### Calculated lattice parameter b and volume per atom for crystals of space group P2/m that contain sulfur

We use SIESTA with vdW-DF-cx to calculate the lattice parameter b and volume per atom of 12 crystals of space group P2/m that contain sulfur. The table shows the results.

| crystal | b (Å) | volume per atom (Å³) |
|---|---|---|
| PtReS4 | 3.3222 | 17.55 |
| PtWS4 | 3.3859 | 18.28 |
| NbPtTe2S2 | 3.3889 | 21.54 |
| VSnS4 | 3.4577 | 19.90 |
| ZrTaS4 | 3.4627 | 20.27 |
| TiSnS4 | 3.5457 | 20.84 |
| ZrTaTe2S2 | 3.5520 | 24.19 |
| PtSnS4 | 3.6414 | 20.08 |
| HfSeS | 3.6610 | 22.95 |
| SnSeS | 3.7963 | 24.22 |
| Cd8SeS7 | 3.8511 | 20.22 |
| Sn8SeS7 | 4.1286 | 24.87 |

As a rule, the table shows a larger volume per atom for crystals whose lattice parameter b is larger. The trend breaks for PtSnS4 and NbPtTe2S2. Although the lattice parameter b of PtSnS4 is larger (3.6414 Å, compared with 3.3889 Å for NbPtTe2S2), the volume per atom of PtSnS4 is smaller (20.08 Å³, compared with 21.54 Å³).